### Results for crystals that contain arsenic: formation energy, elastic constant C13, band gap and longitudinal speed of sound

We calculated the formation energy, elastic constant C13, band gap and longitudinal speed of sound of 13 crystals that contain arsenic. The calculations used PBEsol and were run in Quantum ESPRESSO.

| crystal | structure | formation energy (eV/atom) | C13 (GPa) | band gap (eV) | longitudinal speed of sound (km/s) |
|---|---|---|---|---|---|
| Ca4SbAsO | I4mm | -1.7219 | 27.86 | 1.04 | 5.3 |
| RbSr2AsI2 | P-6m2 | -1.4680 | 12.09 | 0.82 | 3.1 |
| LiHgAs3O6 | R3 | -1.0967 | 4.10 | 2.02 | 3.0 |
| SrCa2AsN | P4/mmm | -1.0865 | 17.08 | 0.23 | 5.8 |
| ScCuAs2 | P4/nmm | -0.7523 | 76.77 | 0.00 | 5.3 |
| CaZn2As2 | P-3m1 | -0.6472 | 32.44 | 0.45 | 4.7 |
| CaFe2As2 | I4/mmm | -0.5689 | 62.92 | 0.00 | 5.5 |
| Al2GaAsN2 | I-4m2 | -0.5529 | 111.18 | 0.00 | 6.8 |
| Nb2SiAs | P6_3/mmc | -0.5099 | 134.91 | 0.00 | 6.3 |
| Al2AsP | I-42d | -0.5055 | 60.21 | 1.36 | 6.7 |
| Al5As4P | R3m | -0.4602 | 39.31 | 1.27 | 6.1 |
| Al3Sb2As | I-4m2 | -0.2037 | 44.23 | 0.89 | 5.0 |
| B4AsPN2 | P-42m | -0.1767 | 113.16 | 0.00 | 10.8 |

As a tendency, the longitudinal speed of sound is higher in crystals whose elastic constant C13 is higher. An exception to the trend: Al3Sb2As has a higher elastic constant C13 than SrCa2AsN (44.23 GPa against 17.08 GPa), but a lower longitudinal speed of sound (5.0 km/s against 5.8 km/s). Band gaps from PBEsol are usually smaller than measured ones.